**Formation energy and net spin moment per atom of crystals that contain scandium**

The formation energy and net spin moment per atom given here for 11 crystals that contain scandium are calculated values (PBE, VASP 6.6.1). The mean atomic mass in the table is determined by the composition alone and is not an output of the calculations.

```
crystal	structure	mean atomic mass (u)	formation energy (eV/atom)	net moment per atom (μB)
Sc2NiIr5B2	P4/mbm	113.13	-0.674	0.08
Sc2VIr5B2	P4/mbm	112.36	-0.766	0.05
ScCoIr	Pnma	98.70	-0.424	0.52
ScTi4Fe5Sn5	R3m	73.95	-0.097	0.10
ScMnIn2Ni4	R-3m	70.54	-0.264	0.53
ScCo6As4	P-6m2	63.48	-0.436	0.13
Sc3NiGe3	Pnma	58.78	-0.786	0.00
Sc11Co3Ir	Fm-3m	57.57	-0.308	0.00
ScCr4As2	P4_2/mnm	57.54	-0.265	0.00
ScMn6P4	P-6m2	45.32	-0.733	0.71
Sc2FeS4	spinel	39.14	-1.401	0.57
```

No clear relation between the net spin moment per atom and the mean atomic mass is apparent in this table.